Table of crystals of space group Ima2 that contain nitrogen with lattice parameter b and lattice parameter a

We tabulate the lattice parameter b and lattice parameter a for 8 crystals of space group Ima2 that contain nitrogen. Every entry was calculated. The method is PET-MAD-S 1.6, and the program is UPET.

| crystal | b (Å) | a (Å) |
|---|---|---|
| GaInN2 | 6.736 | 6.720 |
| AlIn3P2N2 | 7.502 | 7.531 |
| GeSnN2 | 7.739 | 5.639 |
| B2PN | 5.891 | 5.813 |
| ZnSiN2 | 7.047 | 5.317 |
| ZnGeN2 | 7.401 | 5.517 |
| ZrSnN2 | 8.196 | 6.007 |
| ZnSnN2 | 8.159 | 5.816 |

Of all crystals here, AlIn3P2N2 has the largest lattice parameter a. Its value is 7.531 Å. The smallest lattice parameter a is that of ZnSiN2, at 5.317 Å. There is no clear trend of the lattice parameter a with the lattice parameter b in this table. Among the crystals here, 3 contain zinc. For these, the lattice parameter a averages 5.550 Å. For all others it averages 6.342 Å.